**Films with (110) faces: minimum direct gap, ionisation energy and mean nearest-neighbour distance**

Minimum direct gap, ionisation energy and mean nearest-neighbour distance, calculated with PBEsol in SIESTA, for 10 films with (110) faces. Values are below.

```
crystal	crystal structure	film	minimum direct gap (eV)	ionisation energy (eV)	mean nearest-neighbour distance (Å)
BaTe(110)	rock salt	12.3 Å	1.472	3.456	3.40
Li2Zn3InN3(110)	–	10 Å, In at the surface	1.114	4.101	2.09
MgTe2(110)	Pa-3	7.4 Å	0.861	4.679	2.82
CuCl(110)	zinc blende	3.8 Å	1.893	5.019	2.23
CdPdO2(110)	Pmna	5.3 Å	0.774	5.088	2.02
RbBr(110)	rock salt	19.4 Å	3.942	5.122	3.37
HgS(110)	zinc blende	22.9 Å	0.268	5.391	2.52
ZnO(110)	zinc blende	4.8 Å	1.775	5.650	1.90
ZnSe(110)	zinc blende	6.1 Å	2.210	5.651	2.43
GaAgSe2(110)	I-42d	6.4 Å	1.377	5.676	2.44
```

In this table, ionisation energy does not track minimum direct gap in any visible way. The minimum direct gap of RbBr(110) is the largest here, 3.942 eV. That of HgS(110) is the smallest, 0.268 eV.